For 10 crystals that contain aluminium, volume per atom and formation energy as calculated with PBE using VASP. Volumes from PBE tend to be slightly too large, which makes the densities slightly too low.

| crystal | structure | volume per atom (Å³) | formation energy (eV/atom) |
|---|---|---|---|
| YSc2AlO6 | R32 | 12.22 | -3.201 |
| Sc2AlInO6 | R3 | 11.35 | -2.857 |
| Al4AsN3 | Pmm2 | 12.90 | -0.922 |
| HfTa3Al2C2 | P3m1 | 14.94 | -0.613 |
| ErAl9Ni3 | R32 | 16.07 | -0.520 |
| Al3InAs2P2 | Fmm2 | 23.42 | -0.467 |
| La12AlGaAs2 | I4/mmm | 29.67 | -0.388 |
| Al2SbAs | Pmc2_1 | 26.73 | -0.298 |
| Al2In4Sb3As3 | Cm | 30.62 | -0.192 |
| Al2GaIn2Sb5 | Cm | 32.52 | -0.140 |

Crystals with a higher formation energy mostly have a larger volume per atom. Against the trend, Sc2AlInO6 has a higher formation energy than YSc2AlO6, -2.857 eV/atom against -3.201 eV/atom, while its volume per atom of 11.35 Å³ is smaller than the 12.22 Å³ of YSc2AlO6. Mean volume per atom: 29.96 Å³ for the 3 crystals that contain antimony, 17.22 Å³ for the rest. The largest volume per atom belongs to Al2GaIn2Sb5 at 32.52 Å³, the smallest volume per atom to Sc2AlInO6 at 11.35 Å³.